### Density and mean nearest-neighbour distance of crystals of space group Pm

For 11 crystals of space group Pm, density and mean nearest-neighbour distance were calculated with PBEsol, using VASP. The results are collected below. Mean atomic masses are taken from the formulas, not from the calculations.

```
crystal       density (g/cm³)  mean nearest-neighbour distance (Å)  mean atomic mass (u)
InAg3Au2Sn2             11.10                               2.8107                   134
Ti4Nb4Si5Ge3             6.23                               2.5720                    58
ZrPt7Si5Ge3             11.96                               2.4797                   113
Zn2CdHgSe2S2             5.84                               2.4197                    83
Si7Ge                    2.75                               2.3526                    34
ZrHfCN                  10.20                               2.2691                    74
Ga2PN                    4.96                               2.0756                    46
Ni3PdB2                  8.46                               2.0346                    51
TiNb2WO8                 6.74                               1.9799                    45
Mg3Zn5O8                 4.62                               1.9689                    33
BeSiCO                   2.95                               1.7435                    16
```

The largest mean nearest-neighbour distance belongs to InAg3Au2Sn2 with 2.8107 Å, the smallest mean nearest-neighbour distance to BeSiCO with 1.7435 Å. In general, the mean atomic mass increases with the mean nearest-neighbour distance, though not in every case. The trend does not always hold. Si7Ge has a larger mean nearest-neighbour distance than Ni3PdB2 (2.3526 Å against 2.0346 Å), yet its mean atomic mass is lower: 34 u compared with 51 u.